# Summary of maximum shift of a host atom, defect formation energy, outward shift of the neighbours and gap between filled and empty levels for point defects in crystals that contain oxygen

For 7 point defects in crystals that contain oxygen we calculated the maximum shift of a host atom, defect formation energy, outward shift of the neighbours and gap between filled and empty levels with r2SCAN+rVV10, running the unnamed code, and the results are summarised below.

```json
[
  {"crystal": "Zn2SiO4", "crystal structure": "I-42d", "defect": "Zn vacancy, cell of 27 atoms", "max. shift of a host atom (Å)": 0.1, "defect formation energy (eV)": 7.259, "mean outward shift of neighbours (Å)": 0.1, "gap between filled and empty levels (eV)": 0.00},
  {"crystal": "SiGeO4", "crystal structure": "Cmmm", "defect": "Ge-on-Si antisite, cell of 24 atoms", "max. shift of a host atom (Å)": 0.1, "defect formation energy (eV)": 3.244, "mean outward shift of neighbours (Å)": 0.1, "gap between filled and empty levels (eV)": 4.01},
  {"crystal": "ScZn3GaO6", "crystal structure": "R3m", "defect": "O vacancy (site 1 of 6), cell of 32 atoms", "max. shift of a host atom (Å)": 0.1, "defect formation energy (eV)": 4.606, "mean outward shift of neighbours (Å)": -0.1, "gap between filled and empty levels (eV)": 2.36},
  {"crystal": "Sr2GaSbO6", "crystal structure": "I4/m", "defect": "O vacancy (4-fold site), cell of 39 atoms", "max. shift of a host atom (Å)": 0.2, "defect formation energy (eV)": 4.112, "mean outward shift of neighbours (Å)": 0.0, "gap between filled and empty levels (eV)": 1.97},
  {"crystal": "WO3", "crystal structure": "P4/nmm", "defect": "W vacancy, cell of 31 atoms", "max. shift of a host atom (Å)": 0.8, "defect formation energy (eV)": 9.335, "mean outward shift of neighbours (Å)": -0.1, "gap between filled and empty levels (eV)": 0.00},
  {"crystal": "CaSO4", "crystal structure": "Cmcm", "defect": "Ca vacancy, cell of 47 atoms", "max. shift of a host atom (Å)": 0.1, "defect formation energy (eV)": 12.342, "mean outward shift of neighbours (Å)": 0.1, "gap between filled and empty levels (eV)": 0.00},
  {"crystal": "Cu2SO4", "crystal structure": "Fddd", "defect": "S-on-Cu antisite, cell of 28 atoms", "max. shift of a host atom (Å)": 1.1, "defect formation energy (eV)": 0.997, "mean outward shift of neighbours (Å)": 0.2, "gap between filled and empty levels (eV)": 0.16}
]
```

The defect formation energy generally runs against the gap between filled and empty levels: where one is larger, the other is usually lower. Not every pair fits. The O vacancy in ScZn3GaO6 has a gap between filled and empty levels of 2.36 eV and the S-on-Cu antisite in Cu2SO4 one of 0.16 eV, yet the defect formation energy of the O vacancy in ScZn3GaO6 (4.606 eV) is higher than that of the S-on-Cu antisite in Cu2SO4 (0.997 eV).

Each defect is neutral, and its energy assumes atoms are exchanged with the pure elements.